Crystals that contain silicon and their calculated minimum direct gap, volume per atom, density and formation energy

For 7 crystals that contain silicon the table gives minimum direct gap, volume per atom, density and formation energy. The numbers were calculated with BLYP+D3(BJ), run in SIESTA.

```
crystal       structure  minimum direct gap (eV)  volume per atom (Å³)  density (g/cm³)  formation energy (eV/atom)
SiO2                 C2                      6.1                  16.9              2.0                      -2.649
Mg2Si      antifluorite                      2.2                  20.3              2.1                      -0.223
SiO2             P6_222                      5.7                  13.9              2.4                      -2.730
Sr2Si      antifluorite                      0.9                  35.5              3.2                      -0.535
SiO2           I4_1/amd                      6.5                   8.8              3.8                      -2.671
Ba2Si      antifluorite                      0.9                  41.8              4.0                      -0.449
Sr6SiGeO2          Imm2                      0.2                  25.1              4.3                      -1.776
```

A larger volume per atom usually comes with a higher formation energy here, with some exceptions. Take Sr2Si and Mg2Si: the volume per atom is larger for Sr2Si (35.5 Å³ against 20.3 Å³), but the formation energy is lower (-0.535 eV/atom against -0.223 eV/atom).

Looking at formation energy, the range runs from -2.730 eV/atom for SiO2 (P6_222) up to -0.223 eV/atom for Mg2Si. The mean formation energy is -2.457 eV/atom for the 4 crystals that contain oxygen and -0.402 eV/atom for all the others.